# Computed densities of states near the Fermi level across crystals that contain germanium

For this exercise we computed the densities of states near the Fermi level of 14 crystals that contain germanium with r2SCAN+SOC, using the unnamed code, and collected the results in the following table. The crystal structures used here had been relaxed beforehand with PBEsol. The mean atomic mass is included for comparison. It follows from the formula rather than from any calculation.

```
crystal     structure  mean atomic mass (u)  DOS within 0.2 eV of the Fermi level (states/eV per atom)
Ge4Sn5Pb          R3m                 109.1                                                      0.112
PtIrSiGe       Pmc2_1                 122.0                                                      0.138
Si2GeC            R3m                  35.2                                                      0.164
Ge2SnPb2C       I-4m2                 115.1                                                      0.224
Li4MgHg2Ge        R3m                  65.7                                                      0.228
NiPt3Si3Ge         Pm                 100.1                                                      0.264
HgGeSb2           R3m                 129.2                                                      0.268
TaW2SiGe5          Cm                 104.4                                                      0.291
VW2Si3Ge3          Cm                  80.1                                                      0.312
HfTi3Si3Ge         Pm                  59.9                                                      0.330
HfPtGe2        Pmn2_1                 129.7                                                      0.333
ZrTi3Si3Ge         Pm                  49.0                                                      0.338
ZrPtGe2        Pmn2_1                 107.9                                                      0.358
GaGe            I-4m2                  71.2                                                      0.424
```

The density of states near the Fermi level is highest for GaGe, at 0.424 states/eV per atom, and lowest for Ge4Sn5Pb, at 0.112 states/eV per atom. Knowing the mean atomic mass of a crystal here tells you little about its density of states near the Fermi level, since the two show no clear connection. With mean atomic masses of 109.1 u and 107.9 u, Ge4Sn5Pb and ZrPtGe2 are practically alike in this respect, but their densities of states near the Fermi level of 0.112 states/eV per atom and 0.358 states/eV per atom are clearly apart.

Calculations of this kind do not show whether all of these crystals can actually be made, and some of them exist only on paper.